We calculated the gap between filled and empty levels and distance to the site's neighbours of 6 chlorine-doped crystals that contain iodine with PBEsol in VASP. The results are collected in the table below.

| crystal | crystal structure | defect | gap between filled and empty levels (eV) | mean distance to neighbours (Å) |
|---|---|---|---|---|
| Rb2PtI6 | Fm-3m | Cl-doped, cell of 36 atoms | 0.207 | 2.37 |
| YIO | – | Cl-doped, sheet, cell of 24 atoms | 0.000 | 2.52 |
| NaCa2TlI6 | Amm2 | Cl-doped, cell of 30 atoms | 3.193 | 3.02 |
| Ag2IBr | R3m | Cl-doped, cell of 28 atoms | 0.876 | 2.59 |
| Ba2AgIO6 | Fm-3m | Cl-doped, cell of 40 atoms | 0.000 | 1.75 |
| KNaI2 | R-3m | Cl-doped, cell of 28 atoms | 3.667 | 3.12 |

The table shows a tendency for the distance to the site's neighbours to increase with the gap between filled and empty levels. Some crystals do not fit this tendency. Cl-doped Rb2PtI6 and Cl-doped YIO do not follow this tendency. Cl-doped Rb2PtI6 has the larger gap between filled and empty levels (0.207 eV against 0.000 eV), but its distance to the site's neighbours is smaller (2.37 Å against 2.52 Å).